We calculate the maximum gap near the Fermi level and distance to the site's neighbours of 7 point defects in crystals that contain indium with PBEsol, using VASP, and collect the results in the table below.

```
crystal    crystal structure                                                              defect  max. gap near the Fermi level (eV)  mean distance to neighbours (Å)
Sc2AlInO6                 R3                                          Zr-doped, cell of 40 atoms                                3.31                           2.0913
Ga2InN3               Cmc2_1                                          Al-doped, cell of 24 atoms                                1.16                           1.9327
In2O3                   R-3c                                                            12.5% Si                                0.91                           1.8646
InGaZnO4                 R3m                                          Sb-doped, cell of 28 atoms                                0.84                           2.1865
GaIn3P4                P-43m                                           S-doped, cell of 32 atoms                                0.63                           2.5842
InAlSb2                 P3m1  Ga-doped, −1% biaxial strain in the (0001) plane, cell of 36 atoms                                0.32                           2.6723
In2Se2S                    –                                                       25% Pb, sheet                                0.21                           2.8141
```

As the maximum gap near the Fermi level rises, the distance to the site's neighbours tends to fall. Zr-doped Sc2AlInO6 and In2O3 with 12.5% Si go against the tendency. The maximum gap near the Fermi level of Zr-doped Sc2AlInO6 is larger (3.31 eV, compared with 0.91 eV), and still its distance to the site's neighbours is larger: 2.0913 Å compared with 1.8646 Å.